### Point defects in crystals that contain tungsten: gap between filled and empty levels, outward shift of the neighbours and defect formation energy

The numbers below are calculated, not measured: gap between filled and empty levels, outward shift of the neighbours and defect formation energy for 6 point defects in crystals that contain tungsten, obtained with r2SCAN in the unnamed code.

| crystal | crystal structure | defect | gap between filled and empty levels (eV) | mean outward shift of neighbours (Å) | defect formation energy (eV) |
|---|---|---|---|---|---|
| WO3 | P4/nmm | O vacancy (next to 2 W), cell of 31 atoms | 0.000 | 0.2 | 0.967 |
| W4S3O5 | – | S vacancy (site 1 of 2), sheet, cell of 35 atoms | 0.950 | 0.0 | 2.642 |
| WMoS4 | – | S vacancy (next to 2 Mo and 1 W), sheet, cell of 35 atoms | 1.137 | 0.0 | 3.018 |
| WTeSe | – | Se vacancy, sheet, cell of 35 atoms | 1.217 | -0.1 | 3.308 |
| Cu2WP2Cl2 | – | Cl vacancy, sheet, cell of 27 atoms | 0.255 | -0.1 | 3.026 |
| NaInW2O8 | P2 | O vacancy (site 3 of 4), cell of 23 atoms | 1.806 | -0.2 | 4.250 |

In this set, the O vacancy in NaInW2O8 has the highest defect formation energy, 4.250 eV, and the O vacancy in WO3 the lowest, 0.967 eV. Looking down the columns, crystals with a higher defect formation energy usually show a smaller outward shift of the neighbours.

The defect energies are for neutral defects, with atoms taken from or given to the pure elements.